# Table of gap between filled and empty levels, distance to the site's neighbours, substitution energy and change in volume per atom for point defects in crystals that contain fluorine

Below are 9 point defects in crystals that contain fluorine. Their gap between filled and empty levels, distance to the site's neighbours, substitution energy and change in volume per atom come from calculations with PBE in Quantum ESPRESSO.

\begin{tabular}{lrrrrrr}
\hline
crystal & crystal structure & defect & gap between filled and empty levels (eV) & mean distance to neighbours (Å) & substitution energy (eV) & change in volume (\%) \\
\hline
CdPtF6 & R-3 & In-doped, cell of 32 atoms & 0.0 & 2.1327 & -0.4 & 1.64 \\
Cs2NaInF6 & Fm-3m & Ca-doped, cell of 40 atoms & 0.0 & 2.3053 & -0.9 & 1.40 \\
Na2LiF3 & P-3m1 & Mg-doped, cell of 24 atoms & 0.0 & 2.0795 & 1.9 & 6.72 \\
BaFeF4 & Cmc2\_1 & Cu-doped, cell of 24 atoms & 0.0 & 2.2632 & 0.2 & 1.25 \\
AlF3 & Cmcm & Cd-doped, cell of 24 atoms & 0.0 & 2.1595 & 9.0 & 5.14 \\
LiF & I4/mmm & Cd-doped, +0.5\% biaxial strain in the (001) plane, cell of 32 atoms & 0.2 & 2.4555 & 5.7 & 13.37 \\
Cs2RbF3 & Fmmm & Se-doped, −1.2\% biaxial strain in the (110) plane, cell of 30 atoms & 0.4 & 3.3075 & 5.0 & 3.38 \\
CaF2 & fluorite & S-doped, cell of 24 atoms & 0.8 & 2.6088 & 7.1 & 6.81 \\
Na2CaOF2 & P4/mmm & Li-doped, cell of 24 atoms & 2.2 & 2.1629 & -0.4 & -2.06 \\
\hline
\end{tabular}

The change in volume per atom is largest for Cd-doped LiF, at 13.37 %. It is smallest for Li-doped Na2CaOF2, at −2.06 %. Crystals with a larger change in volume per atom mostly have a higher substitution energy as well. This is a trend, not a strict rule. An exception is Cd-doped LiF. Its change in volume per atom is larger than that of Cd-doped AlF3, at 13.37 % against 5.14 %. Its substitution energy is lower, though, at 5.7 eV against 9.0 eV. The change in volume per atom of Mg-doped Na2LiF3 (6.72 %) is close to that of S-doped CaF2 (6.81 %). The substitution energy is not close, though. It is 1.9 eV for Mg-doped Na2LiF3 and 7.1 eV for S-doped CaF2.